Table of distance to the site's neighbours and change in volume per atom for point defects in crystals that contain lanthanum

We use the unnamed code to calculate, with r2SCAN, the distance to the site's neighbours and change in volume per atom of 13 point defects in crystals that contain lanthanum. The table collects the results.

| crystal | crystal structure | defect | mean distance to neighbours (Å) | change in volume (%) |
|---|---|---|---|---|
| La7Ni3 | P6_3mc | 16.7% Pd | 3.025 | 1.46 |
| LaRhSi | P2_13 | Ga-doped, cell of 24 atoms | 2.432 | 0.88 |
| Ba2LaNbO6 | C2/m | 25% Sn | 2.071 | 0.53 |
| LaZn | CsCl type | Sr-doped, cell of 32 atoms | 3.306 | 0.53 |
| LaIrSi3 | I4mm | Pt-doped, cell of 25 atoms | 2.437 | 0.25 |
| La2Zn17 | R-3m | Zr-doped, cell of 38 atoms | 3.239 | -2.61 |
| La2Al7Cu | P4mm | 25% Ba | 3.481 | 2.28 |
| Ba2LaSbO6 | R-3 | Zn-doped, cell of 40 atoms | 2.225 | -3.08 |
| La3GaO | Pm-3m | Cl-doped, cell of 40 atoms | 2.679 | 3.10 |
| LaRh3B | Pm-3m | 25% O | 2.182 | 0.77 |
| La4MgS6O | P6_3mc | Cu-doped, cell of 48 atoms | 2.722 | -0.29 |
| La4BiSb | I4mm | As-doped, cell of 30 atoms | 3.299 | -1.22 |
| Ba2LaRuO6 | P-1 | S-doped, cell of 40 atoms | 2.310 | 2.13 |

La2Al7Cu with 25% Ba has the largest distance to the site's neighbours in the table, 3.481 Å, and Ba2LaNbO6 with 25% Sn has the smallest distance to the site's neighbours, 2.071 Å. The distance to the site's neighbours does not follow the change in volume per atom in any clear way across these crystals. The mean distance to the site's neighbours comes to 2.202 Å for the 3 crystals that contain barium, against 2.880 Å for the rest.